**Crystals of three elements: density of states near the Fermi level, density and mean nearest-neighbour distance**

Below are PBEsol results for 7 crystals of three elements. The calculations were run in VASP and give the density of states near the Fermi level, density and mean nearest-neighbour distance of each crystal.

```
crystal,structure,DOS within 0.2 eV of the Fermi level (states/eV per atom),density (g/cm³),mean nearest-neighbour distance (Å)
MnFePt2,P4/mmm,1.2,15.308,2.66
HfWN2,P-3m1,0.2,15.160,2.21
HfV4N5,Immm,0.7,8.203,2.03
Al3Cu2Ag,C2,0.3,6.136,2.63
InB2As3,P3m1,0.3,5.646,2.16
In2BP3,P3m1,0.0,4.481,2.26
YScP2,P4/mmm,0.1,4.030,2.72
```

Of all crystals listed, MnFePt2 has the highest density (15.308 g/cm³). YScP2 has the lowest density (4.030 g/cm³). Sorting by density roughly sorts the crystals by density of states near the Fermi level as well. Where the density is higher, the density of states near the Fermi level is usually higher. The trend does not hold for HfWN2 and Al3Cu2Ag. HfWN2 has a higher density than Al3Cu2Ag (15.160 g/cm³ and 6.136 g/cm³). Its density of states near the Fermi level of 0.2 states/eV per atom is still lower than the 0.3 states/eV per atom of Al3Cu2Ag.